Results for crystals of space group Immm: bulk modulus, volume per atom, formation energy and density

Below are 15 crystals of space group Immm with their bulk modulus, volume per atom, formation energy and density. All values come from MACE-MPA-0 calculations run in MACE 0.3.16.

| crystal | bulk modulus (GPa) | volume per atom (Å³) | formation energy (eV/atom) | density (g/cm³) |
|---|---|---|---|---|
| Li9Sb2As | 35 | 16.596 | −0.65 | 3.176 |
| Ti2NiSi6 | 125 | 15.321 | −0.29 | 3.889 |
| Ca2ZnO3 | 117 | 12.756 | −2.50 | 4.199 |
| Ca2Mg2CdO5 | 123 | 12.233 | −2.54 | 4.360 |
| Mg3Zn2Se5 | 65 | 20.215 | −0.91 | 4.917 |
| NiPd2Si6 | 142 | 15.415 | −0.24 | 5.267 |
| YSc2Sb3 | 63 | 27.050 | −1.00 | 5.567 |
| Y2TaNbO8 | 166 | 13.674 | −3.23 | 5.866 |
| SiSn3O8 | 188 | 11.379 | −1.98 | 6.229 |
| Ta3NbAl4O16 | 200 | 10.639 | −3.01 | 6.501 |
| NbCr2N3 | 229 | 9.461 | −0.57 | 6.989 |
| CdPb2Se2S | 47 | 27.177 | −0.53 | 7.300 |
| Hf2TiO6 | 246 | 10.406 | −3.40 | 8.880 |
| Ni2Au | 158 | 13.327 | 0.11 | 13.056 |
| Au3Ir2 | 185 | 16.394 | 0.44 | 19.758 |

Crystals with a larger volume per atom mostly have a lower bulk modulus. Au3Ir2 goes against this tendency. Its volume per atom is larger than that of Ca2ZnO3 (16.394 Å³ against 12.756 Å³), yet its bulk modulus is higher (185 GPa against 117 GPa).